**Table of elastic constant C12 and shear modulus for crystals that contain titanium**

Using UPET 0.3.1 with PET-OMAD-S, we computed the elastic constant C12 and shear modulus of 10 crystals that contain titanium. The results are listed in the table.

| crystal | structure | C12 (GPa) | shear modulus (GPa) |
|---|---|---|---|
| Hf2Ti2CN3 | R3m | 136.92 | 164 |
| Ti3VWC5 | R3m | 152.76 | 160 |
| Ti2WCN2 | P3m1 | 150.99 | 144 |
| ZrTiN2 | P-6m2 | 146.50 | 141 |
| TiTa2Nb2N5 | I4/mmm | 316.60 | 140 |
| MgTiO3 | R-3 | 140.59 | 87 |
| TiCuRuW | P4mm | 214.99 | 75 |
| TiNbRu2 | Heusler | 184.15 | 71 |
| TiAlCuIr | F-43m | 168.96 | 47 |
| TiInAu2 | Heusler | 130.13 | 23 |

Of all the crystals in the table, Hf2Ti2CN3 had the highest shear modulus (164 GPa), and TiInAu2 had the lowest shear modulus (23 GPa). Sorting the crystals by shear modulus did not bring them into any recognisable order of elastic constant C12.

For the 3 crystals that contain carbon, the mean shear modulus came to 156 GPa, compared with 83 GPa for all the others. For ZrTiN2 and TiTa2Nb2N5, the shear modulus was nearly equal, 141 GPa against 140 GPa, yet the elastic constant C12 differed clearly, 146.50 GPa against 316.60 GPa.